We report the minimum optical phonon frequency and transverse speed of sound of 11 crystals of space group P3m1. Every value results from a calculation with PET-OMat-S in UPET.

| crystal | min. optical phonon at Γ (cm⁻¹) | transverse speed of sound (km/s) |
|---|---|---|
| TiMoN | 169.64 | 3.8 |
| NbMoN | 133.54 | 3.1 |
| CoNiRu | 115.60 | 3.3 |
| Co2NiRu | 113.13 | 3.2 |
| V3WSi2C2 | 98.75 | 4.0 |
| Nb4WCN4 | 88.93 | 4.5 |
| NiCuAg | 80.39 | 2.3 |
| EuSnN2 | 76.96 | 1.7 |
| Ti4MoAs4C | 61.35 | 3.1 |
| InCuAgPd | 61.27 | 1.6 |
| AlIn2Sb2As | 34.46 | 2.1 |

With 169.64 cm⁻¹, TiMoN reaches the highest minimum optical phonon frequency of the set. AlIn2Sb2As marks the other end with 34.46 cm⁻¹. The minimum optical phonon frequency and the transverse speed of sound follow a common trend: where the minimum optical phonon frequency is higher, the transverse speed of sound is usually higher too.

NbMoN and Nb4WCN4 illustrate a departure: the minimum optical phonon frequency is 133.54 cm⁻¹ for NbMoN and 88.93 cm⁻¹ for Nb4WCN4, but the transverse speed of sound of NbMoN (3.1 km/s) is lower than that of Nb4WCN4 (4.5 km/s). We find a further counterexample in CoNiRu and V3WSi2C2. With 115.60 cm⁻¹, CoNiRu has the higher minimum optical phonon frequency, while V3WSi2C2 reaches 98.75 cm⁻¹. The transverse speed of sound of CoNiRu, however, is lower, at 3.3 km/s compared with 4.0 km/s for V3WSi2C2. For the 3 entries that contain molybdenum, the average minimum optical phonon frequency comes to 121.51 cm⁻¹, while the remaining entries average 83.69 cm⁻¹.